# Lead-doped crystals compared by substitution energy, maximum gap near the Fermi level, change in volume per atom and distance to the site's neighbours

This table brings together 13 lead-doped crystals and their substitution energy, maximum gap near the Fermi level, change in volume per atom and distance to the site's neighbours. The numbers come from PBE+D3(BJ) calculations run in VASP 6.6.1.

| crystal | crystal structure | defect | substitution energy (eV) | max. gap near the Fermi level (eV) | change in volume (%) | mean distance to neighbours (Å) |
|---|---|---|---|---|---|---|
| SbI3 | R-3 | Pb-doped, −0.5% biaxial strain in the (0001) plane, cell of 32 atoms | 0.017 | 2.06 | -0.09 | 3.165 |
| MnBi2Te4 | R-3m | Pb-doped, cell of 28 atoms | -0.310 | 0.48 | 2.46 | 3.128 |
| Bi2Sb2Te3Se3 | R3m | Pb-doped, cell of 30 atoms | 0.149 | 0.27 | -0.51 | 3.037 |
| SbBr3 | R-3 | Pb-doped, cell of 32 atoms | 0.093 | 2.34 | 0.13 | 3.017 |
| Al2Cu2Bi2S3Cl8 | P6_3/m | Pb-doped, cell of 34 atoms | -0.272 | 0.98 | 0.43 | 2.908 |
| BiSBr | Pnma | Pb-doped, cell of 24 atoms | 0.899 | 1.80 | -0.33 | 2.906 |
| Sb2SeSI2 | P2_1/m | Pb-doped, cell of 24 atoms | 0.185 | 1.43 | 0.35 | 2.885 |
| BiSbS2I2 | Pmc2_1 | Pb-doped, cell of 24 atoms | 0.577 | 1.57 | -0.05 | 2.871 |
| GaIn3S4 | P3m1 | Pb-doped, cell of 32 atoms | 1.486 | 0.24 | 1.41 | 2.762 |
| Al4Se3S | P3m1 | Pb-doped, +3% biaxial strain in the (0001) plane, cell of 32 atoms | 1.858 | 0.67 | 0.39 | 2.760 |
| Al2SeS | R3m | Pb-doped, cell of 28 atoms | 2.162 | 1.20 | 0.56 | 2.740 |
| GaInS2 | P6_3mc | Pb-doped, cell of 32 atoms | 1.581 | 0.36 | 1.46 | 2.700 |
| AlBPN | P-6m2 | Pb-doped, cell of 36 atoms | 4.336 | 0.80 | 1.14 | 2.070 |

If you sort the crystals by distance to the site's neighbours, the substitution energy generally falls as you go, if not at every single step. Not all crystals follow this pattern. The distance to the site's neighbours is larger for Pb-doped Bi2Sb2Te3Se3 (3.037 Å) than for Pb-doped Al2Cu2Bi2S3Cl8 (2.908 Å), whereas the substitution energy of Pb-doped Bi2Sb2Te3Se3 (0.149 eV) is higher than that of Pb-doped Al2Cu2Bi2S3Cl8 (-0.272 eV). The substitution energy ranges from -0.310 eV for Pb-doped MnBi2Te4 up to 4.336 eV for Pb-doped AlBPN. On average, the substitution energy is 2.021 eV for the 4 crystals that contain aluminium and 0.520 eV for the rest.

We treat the defects as neutral, with energies given for exchange of atoms with the pure elements.